For each of 15 crystals that contain zirconium, mean nearest-neighbour distance and maximum zone-centre phonon frequency without LO shift are given. These were obtained with MACE-MPA-0, run in MACE.

```
crystal,structure,mean nearest-neighbour distance (Å),"max. phonon at Γ, no LO shift (cm⁻¹)"
Mg2ZrSnO6,Fm-3m,2.19,871.9
Zr2TiPb3O9,Pm,2.07,714.4
ZrHf3O8,P1,2.08,693.7
BaZrAl2O6,I-42m,2.04,667.3
Zr2HfVO8,Pmm2,2.04,656.2
ZrTa2GeO8,P-4m2,2.07,652.4
Sc2ZrS2N2,P-6m2,2.36,585.8
ZrWC2,P-6m2,2.20,562.1
ZrHf2TiN4,C2/m,2.22,511.1
ZrCrN2,P-3m1,2.17,476.8
ZrNbSiN,R3m,2.35,377.8
ZrNb3Si4,Pmm2,2.61,361.6
ZrS2,Fd-3m,2.58,311.5
ZrSiGe2,Pmm2,2.53,304.3
ZrHfSiGe,P4/mmm,2.70,303.9
```

The mean nearest-neighbour distance of Mg2ZrSnO6 (2.19 Å) is close to that of ZrCrN2 (2.17 Å). Their maximum zone-centre phonon frequency without LO shift, however, is 871.9 cm⁻¹ and 476.8 cm⁻¹ respectively. A larger mean nearest-neighbour distance mostly goes with a lower maximum zone-centre phonon frequency without LO shift here. Against this trend, the maximum zone-centre phonon frequency without LO shift of Mg2ZrSnO6 (871.9 cm⁻¹) is higher than that of Zr2HfVO8 (656.2 cm⁻¹), even though the mean nearest-neighbour distance of Mg2ZrSnO6 (2.19 Å) is larger than that of Zr2HfVO8 (2.04 Å).